**Computed values for films with (001) faces: surface energy and mean nearest-neighbour distance**

Using EAM as implemented in LAMMPS, the surface energy and mean nearest-neighbour distance were computed for 14 films with (001) faces. The table summarizes these values.

| crystal | crystal structure | film | surface energy (J/m²) | mean nearest-neighbour distance (Å) |
|---|---|---|---|---|
| Co(001) | Fd-3m | 4.3 Å | 3.22 | 2.38 |
| W(001) | bcc | 7.9 Å | 2.73 | 2.70 |
| Nb(001) | bcc | 6.6 Å | 2.33 | 2.71 |
| TiMo2(001) | Fmmm | 13.1 Å | 2.29 | 2.74 |
| Fe3Ni2(001) | C2/m | 16.5 Å | 1.94 | 2.47 |
| Fe(001) | bcc | 9.8 Å | 1.79 | 2.47 |
| Fe2CoNi(001) | Cmcm | 4.1 Å | 1.66 | 2.43 |
| Cu6Ag(001) | C2/m | 11.5 Å | 1.65 | 2.54 |
| Ti2AlCu(001) | P2_1/m | 22.5 Å | 1.62 | 2.66 |
| NiPd3(001) | C2/c | 6.6 Å | 1.52 | 2.63 |
| NiCu5(001) | P2/m | 12.5 Å | 1.46 | 2.52 |
| Zr(001) | fcc | 6.8 Å | 1.37 | 3.21 |
| Pd(001) | fcc | 3.9 Å | 1.36 | 2.64 |
| Cu(001) | fcc | 14.3 Å | 1.29 | 2.55 |

Among the crystals in the table, Co(001) has the highest surface energy, at 3.22 J/m², and Cu(001) the lowest, at 1.29 J/m². The mean nearest-neighbour distance does not follow the surface energy in any evident way here. The mean surface energy is 1.50 J/m² among the 4 crystals that contain copper and 2.02 J/m² among those that do not.